## Table of minimum direct gaps for crystals that contain zinc

What follows is a table of minimum direct gaps for 10 crystals that contain zinc, computed with PBE0@PBE in GPAW. For the crystal structures, a relaxation with another method, LDA, was done first. Unlike the other columns, the mean atomic mass is simply worked out from the formula and is not a computed result.

| crystal | structure | minimum direct gap (eV) | mean atomic mass (u) |
|---|---|---|---|
| ZnCdTeSe | Pmm2 | 2.13 | 96.1 |
| Zn2CdO3 | P3m1 | 2.08 | 48.5 |
| CaZnSi2O6 | C2/c | 7.39 | 25.8 |
| MgZn2CdO4 | P4mm | 4.29 | 41.4 |
| Zn8SeS7 | P3m1 | 3.66 | 51.7 |
| Mg2ZnCdO4 | P3m1 | 3.23 | 36.3 |
| ZnCdHgS3 | Imm2 | 2.42 | 79.1 |
| Zn5CdHg2Te8 | Pm | 2.17 | 116.3 |
| ZnHgS2 | P3m1 | 1.95 | 82.5 |
| Zn6Te3SeS2 | Cm | 2.78 | 76.5 |

As a rough guide, the crystals whose mean atomic mass is higher are mostly the ones whose minimum direct gap is smaller. The tendency does not hold for ZnCdHgS3 and Zn2CdO3. Although ZnCdHgS3 has a higher mean atomic mass (79.1 u against 48.5 u), its minimum direct gap (2.42 eV) is larger than that of Zn2CdO3 (2.08 eV).